## Films with (110) faces that contain oxygen: electron affinity, minimum direct gap and ionisation energy

This table records the electron affinity, minimum direct gap and ionisation energy obtained for 7 films with (110) faces that contain oxygen. All values were calculated with LDA in GPAW 26.7.0. The geometries had been relaxed with a different method, r2SCAN, prior to these calculations.

| crystal | crystal structure | film | electron affinity (eV) | minimum direct gap (eV) | ionisation energy (eV) |
|---|---|---|---|---|---|
| HfO2(110) | I4_1/amd | 8.4 Å | 2.856 | 3.793 | 6.642 |
| YPO4(110) | I4_1/amd | 12.2 Å | 2.893 | 4.745 | 7.637 |
| AlPO4(110) | C222_1 | 10.2 Å | 3.182 | 5.228 | 8.342 |
| NbBiO4(110) | Cmc2_1 | 11.3 Å | 4.337 | 2.573 | 6.783 |
| SiO2(110) | rutile | 8.9 Å | 4.378 | 3.639 | 8.017 |
| ZnO(110) | zinc blende | 8.0 Å | 5.048 | 1.200 | 6.247 |
| TiO2(110) | rutile | 13.0 Å | 5.658 | 2.017 | 7.676 |

As a tendency, the electron affinity was smaller for crystals with a larger minimum direct gap. AlPO4(110) and HfO2(110) did not follow this tendency. AlPO4(110) had the larger minimum direct gap of the two (5.228 eV against 3.793 eV), but its electron affinity of 3.182 eV was larger than the 2.856 eV of HfO2(110). At 5.658 eV, TiO2(110) showed the largest electron affinity of the table. HfO2(110) showed the smallest electron affinity, at 2.856 eV.